Below are density, volume per atom and formation energy of 12 crystals of space group R-3m. The values come from r2SCAN calculations run in the unnamed plane-wave code. Unlike the other columns, mean atomic mass is fixed by the formula.

| crystal | density (g/cm³) | volume per atom (Å³) | formation energy (eV/atom) | mean atomic mass (u) |
|---|---|---|---|---|
| Ge3SnC4 | 5.94 | 13.438 | 0.6210 | 48 |
| InCuSn | 7.70 | 21.367 | −0.0089 | 99 |
| Ga3In2N5 | 7.93 | 10.660 | −0.0136 | 51 |
| Ag4Te3 | 7.83 | 24.684 | −0.0179 | 116 |
| Hg2PBr | 8.74 | 24.311 | −0.0402 | 128 |
| SnPbSe2 | 7.08 | 28.377 | −0.5416 | 121 |
| YTaC2 | 9.28 | 13.153 | −0.6961 | 73 |
| Al4InN5 | 5.34 | 9.102 | −1.0438 | 29 |
| TaNb3N4 | 9.99 | 10.713 | −1.0801 | 64 |
| Y3InN4 | 6.43 | 14.118 | −1.4673 | 55 |
| ScVN2 | 5.27 | 9.761 | −1.6764 | 31 |
| Sr3V2O8 | 4.48 | 14.056 | −3.1341 | 38 |

At the top of the volume per atom range is SnPbSe2 with 28.377 Å³. At the bottom is Al4InN5 with 9.102 Å³. Mean atomic mass and volume per atom tend to rise together: where mean atomic mass is higher, volume per atom is usually larger. An exception: TaNb3N4 has a higher mean atomic mass than Sr3V2O8 (64 u, 38 u), while its volume per atom of 10.713 Å³ is smaller than the 14.056 Å³ of Sr3V2O8. Comparing YTaC2 with Y3InN4 gives a further exception. With 73 u, the mean atomic mass of YTaC2 is higher than the 55 u of Y3InN4, but the volume per atom of YTaC2 is smaller: 13.153 Å³ versus 14.118 Å³. For the 5 crystals that contain nitrogen, the mean volume per atom comes to 10.871 Å³. The other crystals give 19.912 Å³.